**Point defects in crystals that contain indium and their defect formation energy, maximum shift of a host atom and outward shift of the neighbours**

All entries are calculated values: the defect formation energy, maximum shift of a host atom and outward shift of the neighbours of 10 point defects in crystals that contain indium, computed with MACE-MPA-0+D3(BJ) using MACE.

```
crystal	crystal structure	defect	defect formation energy (eV)	max. shift of a host atom (Å)	mean outward shift of neighbours (Å)
Ga4In3As7	R3m	As vacancy (site 1 of 7), cell of 41 atoms	1.456	0.574	-0.53
Ga3InSe4	P2_1/m	Ga vacancy (site 2 of 3), cell of 31 atoms	2.610	0.854	-0.41
GaInSe2	P3m1	Ga-on-In antisite (site 3 of 3), cell of 36 atoms	-0.278	0.178	-0.15
InCuSe2	I-42d	Cu-on-Se antisite, cell of 32 atoms	2.686	0.534	-0.08
GaInAs2	P3m1	Ga-on-As antisite (next to 1 Ga and 3 In), cell of 32 atoms	1.216	0.100	-0.02
Y2InN3	P-3m1	Y-on-In antisite, cell of 24 atoms	-4.030	0.045	0.02
Ga3In3Sb2As4	Cm	In-on-Ga antisite (next to 3 As and 1 Sb), cell of 24 atoms	0.154	0.144	0.12
AlGaIn2O6	R3	In-on-Al antisite, cell of 40 atoms	3.864	0.228	0.17
ZnAlInSe4	I-4	In-on-Al antisite, cell of 35 atoms	0.884	0.194	0.19
Ga2InN3	P6_3mc	Ga vacancy (site 1 of 2), cell of 35 atoms	6.975	0.379	0.26
```

A larger maximum shift of a host atom is, for most entries, accompanied by a higher defect formation energy. The As vacancy in Ga4In3As7 and the In-on-Al antisite in AlGaIn2O6 run counter to this tendency. With 0.574 Å, the As vacancy in Ga4In3As7 has a larger maximum shift of a host atom than the In-on-Al antisite in AlGaIn2O6 with 0.228 Å, but a lower defect formation energy: 1.456 eV compared with 3.864 eV.

The Ga vacancy in Ga3InSe4 and the Ga vacancy in Ga2InN3 form another such case. With 0.854 Å, the Ga vacancy in Ga3InSe4 has a larger maximum shift of a host atom than the Ga vacancy in Ga2InN3 with 0.379 Å, but its defect formation energy is lower, at 2.610 eV against 6.975 eV. The Ga vacancy in Ga3InSe4 and the Y-on-In antisite in Y2InN3 mark the two ends of the maximum shift of a host atom range, at 0.854 Å and 0.045 Å respectively. Here the defects are neutral, and the energies are for atoms exchanged with the pure elements.